### Computed work function and density of states near the Fermi level of films that contain molybdenum

We calculated work function and density of states near the Fermi level for 18 films that contain molybdenum. The method was r2SCAN+rVV10, and the program was VASP. Before these calculations, the structures had been relaxed with PBE.

```
crystal,crystal structure,film,work function (eV),DOS within 0.2 eV of the Fermi level (states/eV per atom)
MoN(10-10),P6_3/mmc,4.9 Å,4.52,0.5
IrMo(100),Pmma,13.4 Å,4.89,0.7
Al4RuMo(100),Cmmm,4.5 Å,4.51,0.8
NbW2Mo2(100),–,"13 Å, Nb at the surface",3.73,0.7
NbMoAs4(100),C2/m,16.8 Å,4.84,0.4
WMo(010),Cmmm,6.7 Å,4.86,0.8
RuMoP(10-10),P-62m,21.0 Å,4.12,0.9
TiMoN2(11-20),P-6m2,4.3 Å,3.93,0.7
W3Mo2(100),–,"13 Å, W at the surface",4.46,0.7
W2Mo(110),C2/m,9.0 Å,4.07,0.7
Nb3Mo4(001),C2/m,7.1 Å,3.70,1.0
NbWMo(010),–,"9 Å, Mo at the surface",4.68,0.8
Al5Mo(10-10),P6_322,4.3 Å,4.53,0.6
TiMo2(010),Fmmm,11.4 Å,4.65,1.0
AlMo3(010),Immm,8.8 Å,4.88,0.8
RuW2Mo2(100),–,"13 Å, Ru at the surface",4.66,0.9
WMoN2(100),Imm2,8.6 Å,4.53,0.5
WMoC(001),P2_1/c,12.2 Å,4.33,0.6
```

- Of all entries, IrMo(100) has the largest work function (4.89 eV). Nb3Mo4(001) has the smallest (3.70 eV).
- The work function and the density of states near the Fermi level show no clear relation in this table.
- A similar work function does not mean a similar density of states near the Fermi level. MoN(10-10) and Al4RuMo(100) have 4.52 eV and 4.51 eV, but 0.5 states/eV per atom and 0.8 states/eV per atom.